For 13 sheets that contain iodine, ionisation energy and minimum direct gap were calculated with rev-vdW-DF2 in Quantum ESPRESSO. The table sums up what came out.

| crystal | form | ionisation energy (eV) | minimum direct gap (eV) |
|---|---|---|---|
| La2GeI2 | single layer | 5.01 | 0.391 |
| TlAuI4 | 2 layers | 5.98 | 0.407 |
| Ge2IN | single layer | 5.31 | 0.999 |
| GeSnPI | single layer | 5.41 | 1.114 |
| Sn2SbS2I3 | single layer | 5.67 | 1.212 |
| InI | 3 layers | 4.92 | 1.549 |
| BiIO | 2 layers | 6.43 | 1.778 |
| GeI2 | 4 layers | 6.00 | 2.062 |
| TlI | 3 layers | 5.26 | 2.209 |
| PbI2 | 4 layers | 6.32 | 2.302 |
| SbI3 | single layer | 6.32 | 2.304 |
| CdI2 | 4 layers | 6.41 | 2.366 |
| PbIF | single layer | 6.69 | 2.702 |

For ionisation energy, the range runs from 4.92 eV for InI up to 6.69 eV for PbIF. Sorting by ionisation energy mostly sorts by minimum direct gap as well: crystals with a higher ionisation energy generally show a larger minimum direct gap. The trend breaks for TlAuI4 and InI. With 5.98 eV against 4.92 eV, the ionisation energy of TlAuI4 is higher, while its minimum direct gap of 0.407 eV is smaller than the 1.549 eV of InI. Although Ge2IN and TlI nearly match in ionisation energy, at 5.31 eV and 5.26 eV, they are well apart in minimum direct gap, at 0.999 eV and 2.209 eV. For ionisation energy, the mean is 5.43 eV across the 4 crystals that contain germanium and 6.00 eV across the others.